This page collects 15 point defects in crystals that contain selenium together with their defect formation energy and maximum shift of a host atom, which we calculated with PBE using VASP 6.6.1.

<table>
<tr><th>crystal</th><th>crystal structure</th><th>defect</th><th>defect formation energy (eV)</th><th>max. shift of a host atom (Å)</th></tr>
<tr><td>Sc2Te2Se</td><td>P-6m2</td><td>Sc interstitial, cell of 36 atoms</td><td>−0.8</td><td>2.7</td></tr>
<tr><td>In2CuAgSe4</td><td>I-4</td><td>Cu-on-Ag antisite, cell of 32 atoms</td><td>0.0</td><td>0.2</td></tr>
<tr><td>Cd7Se2S5</td><td>R3m</td><td>Se-on-S antisite (site 1 of 5), cell of 42 atoms</td><td>0.0</td><td>0.1</td></tr>
<tr><td>Cd2TeSe</td><td>P3m1</td><td>Te-on-Se antisite, cell of 36 atoms</td><td>0.3</td><td>0.2</td></tr>
<tr><td>Zn2Cd2Te3Se</td><td>Pmm2</td><td>Te-on-Se antisite, cell of 32 atoms</td><td>0.4</td><td>0.1</td></tr>
<tr><td>CdSe</td><td>rock salt</td><td>H interstitial, cell of 33 atoms</td><td>0.6</td><td>0.2</td></tr>
<tr><td>CdHgSeS</td><td>R3m</td><td>Hg-on-Cd antisite, cell of 28 atoms</td><td>0.9</td><td>0.0</td></tr>
<tr><td>Sn2SeS3</td><td>Ima2</td><td>Se interstitial, cell of 25 atoms</td><td>1.3</td><td>1.4</td></tr>
<tr><td>WSeS</td><td>–</td><td>Se vacancy, sheet, cell of 35 atoms</td><td>2.1</td><td>0.2</td></tr>
<tr><td>Hf3Te3Se2S</td><td>–</td><td>Te vacancy (site 2 of 3), sheet, cell of 26 atoms</td><td>2.3</td><td>0.3</td></tr>
<tr><td>Cd5TeSe4</td><td>R3m</td><td>Se vacancy (site 1 of 4), cell of 29 atoms</td><td>2.7</td><td>0.7</td></tr>
<tr><td>Mg3TeSeS</td><td>P3m1</td><td>Mg vacancy (next to 1 Se and 3 Te), cell of 53 atoms</td><td>3.2</td><td>0.4</td></tr>
<tr><td>Zn4CdSeS4</td><td>R3m</td><td>Zn vacancy (site 1 of 4), cell of 29 atoms</td><td>3.3</td><td>0.2</td></tr>
<tr><td>Zn3Cd3Se2S4</td><td>P3m1</td><td>Zn vacancy (next to 1 S and 3 Se), cell of 35 atoms</td><td>3.5</td><td>0.1</td></tr>
<tr><td>MgH2SeO5</td><td>C2/c</td><td>Se-on-Mg antisite, cell of 36 atoms</td><td>7.5</td><td>0.9</td></tr>
</table>

The defect formation energy ranges from −0.8 eV for the Sc interstitial in Sc2Te2Se up to 7.5 eV for the Se-on-Mg antisite in MgH2SeO5. The maximum shift of a host atom does not follow the defect formation energy in any recognisable pattern across this set.

Each defect is neutral, and its energy is computed for atoms exchanged with the pure elements.